Calculated volume per atom, formation energy and net spin moment per atom for crystals of space group C2/m

The table gives volume per atom, formation energy and net spin moment per atom for 15 crystals of space group C2/m, calculated with PBEsol in the unnamed code. The mean atomic masses are fixed by the formulas and were not calculated.

```json
[
  {"crystal": "Mn2PdIr", "mean atomic mass (u)": 102.13, "volume per atom (Å³)": 13.42, "formation energy (eV/atom)": -0.02, "net moment per atom (μB)": 0.0},
  {"crystal": "LiFeS2", "mean atomic mass (u)": 31.73, "volume per atom (Å³)": 13.97, "formation energy (eV/atom)": -0.76, "net moment per atom (μB)": 0.0},
  {"crystal": "NiPt2Ir2", "mean atomic mass (u)": 166.66, "volume per atom (Å³)": 13.81, "formation energy (eV/atom)": 0.07, "net moment per atom (μB)": 0.1},
  {"crystal": "Ta5Cr2WN8", "mean atomic mass (u)": 81.54, "volume per atom (Å³)": 9.91, "formation energy (eV/atom)": -0.90, "net moment per atom (μB)": 0.1},
  {"crystal": "Mg2CuHg3O6", "mean atomic mass (u)": 67.49, "volume per atom (Å³)": 13.09, "formation energy (eV/atom)": -1.16, "net moment per atom (μB)": 0.1},
  {"crystal": "TaV2CrC4", "mean atomic mass (u)": 47.86, "volume per atom (Å³)": 9.29, "formation energy (eV/atom)": -0.38, "net moment per atom (μB)": 0.1},
  {"crystal": "Na4AlGaNi2F14", "mean atomic mass (u)": 26.00, "volume per atom (Å³)": 12.02, "formation energy (eV/atom)": -2.61, "net moment per atom (μB)": 0.2},
  {"crystal": "FeHg13", "mean atomic mass (u)": 190.25, "volume per atom (Å³)": 23.05, "formation energy (eV/atom)": 0.10, "net moment per atom (μB)": 0.2},
  {"crystal": "Li4NbCu3O8", "mean atomic mass (u)": 27.46, "volume per atom (Å³)": 9.42, "formation energy (eV/atom)": -1.58, "net moment per atom (μB)": 0.2},
  {"crystal": "Ti2CrN3", "mean atomic mass (u)": 31.63, "volume per atom (Å³)": 8.95, "formation energy (eV/atom)": -1.45, "net moment per atom (μB)": 0.2},
  {"crystal": "MnCoSb6", "mean atomic mass (u)": 105.55, "volume per atom (Å³)": 23.51, "formation energy (eV/atom)": -0.09, "net moment per atom (μB)": 0.2},
  {"crystal": "MnRhSb6", "mean atomic mass (u)": 111.05, "volume per atom (Å³)": 24.54, "formation energy (eV/atom)": -0.19, "net moment per atom (μB)": 0.2},
  {"crystal": "MnRu5Sn6", "mean atomic mass (u)": 106.05, "volume per atom (Å³)": 19.20, "formation energy (eV/atom)": -0.05, "net moment per atom (μB)": 0.4},
  {"crystal": "Fe3Se4", "mean atomic mass (u)": 69.06, "volume per atom (Å³)": 15.20, "formation energy (eV/atom)": -0.30, "net moment per atom (μB)": 0.4},
  {"crystal": "Ca2Mn3O8", "mean atomic mass (u)": 28.69, "volume per atom (Å³)": 11.32, "formation energy (eV/atom)": -2.27, "net moment per atom (μB)": 0.7}
]
```

Crystals with a larger volume per atom mostly have a higher mean atomic mass as well. An exception is LiFeS2. Its volume per atom, 13.97 Å³, is larger than that of Ta5Cr2WN8, 9.91 Å³, but its mean atomic mass, 31.73 u, is lower than the 81.54 u of Ta5Cr2WN8. The tendency likewise fails for Na4AlGaNi2F14 against TaV2CrC4: a larger volume per atom (12.02 Å³ against 9.29 Å³) goes with a lower mean atomic mass (26.00 u against 47.86 u). Of all entries, MnRhSb6 has the largest volume per atom (24.54 Å³) and Ti2CrN3 the smallest (8.95 Å³). With volume per atom 23.05 Å³ for FeHg13 and 23.51 Å³ for MnCoSb6, the two are close, yet their mean atomic masses differ clearly: 190.25 u against 105.55 u.